Here 10 crystals of space group Imm2 are listed with band gap and effective electron mass. These values were calculated in GPAW with GLLB-SC. The crystal structures had been relaxed beforehand with PBEsol. The mean atomic mass is not a calculated result. It follows from the formula.

| crystal | mean atomic mass (u) | band gap (eV) | electron mass (mₑ) |
|---|---|---|---|
| ZrHfTi2O8 | 41 | 4.6 | 1.64 |
| CaZn2SeS2 | 52 | 3.6 | 0.27 |
| As3N5 | 37 | 2.2 | 0.25 |
| SiC3 | 16 | 1.1 | 0.56 |
| P3N5 | 20 | 4.9 | 1.01 |
| MgZn2SeS2 | 50 | 3.8 | 0.21 |
| Cd5TeSe2S2 | 91 | 1.1 | 0.11 |
| CaHfAl2O6 | 37 | 7.2 | 1.29 |
| Zn5TeSe2S2 | 68 | 1.7 | 0.14 |
| Zn2BeSeS2 | 47 | 4.3 | 0.23 |

- A higher mean atomic mass mostly goes with a smaller effective electron mass. This is a tendency, not a strict rule.
- Compare ZrHfTi2O8 with SiC3. The mean atomic mass of ZrHfTi2O8 is higher: 41 u against 16 u. The effective electron mass of ZrHfTi2O8 is larger: 1.64 mₑ against 0.56 mₑ.
- The comparison of CaZn2SeS2 with Zn2BeSeS2 gives one more exception. The mean atomic mass is 52 u for CaZn2SeS2 and 47 u for Zn2BeSeS2, so CaZn2SeS2 has the higher value. The effective electron mass is 0.27 mₑ for CaZn2SeS2 and 0.23 mₑ for Zn2BeSeS2, which makes it larger for CaZn2SeS2.
- The effective electron mass ranges from 0.11 mₑ for Cd5TeSe2S2 to 1.64 mₑ for ZrHfTi2O8.
- Split the table by whether the crystals contain selenium. The 5 that do have a mean effective electron mass of 0.19 mₑ. The others have a mean of 0.95 mₑ.